Computed surface energy and mean nearest-neighbour distance of films with (010) faces that contain oxygen

The table lists 7 films with (010) faces that contain oxygen. For each, it gives the surface energy and mean nearest-neighbour distance. The values were calculated with SevenNet-l3i5 in SevenNet.

```
crystal       crystal structure    film  surface energy (J/m²)  mean nearest-neighbour distance (Å)
ZrHfO4(010)                  Pc  15.1 Å                   1.62                               2.0827
SiO2(010)                    Cc   8.8 Å                   1.71                               1.5811
AlInO3(010)                  Cc   6.1 Å                   1.16                               1.7969
La2S2O(010)                Pnma   6.1 Å                   0.81                               2.5164
TiVO4(010)                 Cmmm  13.2 Å                   0.40                               1.8762
TiSiN2O(010)                 Cc  11.6 Å                   1.45                               1.7031
HfO2(010)                P2_1/c   5.2 Å                   2.18                               1.9729
```

No clear pattern connected mean nearest-neighbour distance with surface energy among these crystals. Of all the crystals, La2S2O(010) reached the largest mean nearest-neighbour distance: 2.5164 Å. SiO2(010) had the smallest mean nearest-neighbour distance: 1.5811 Å.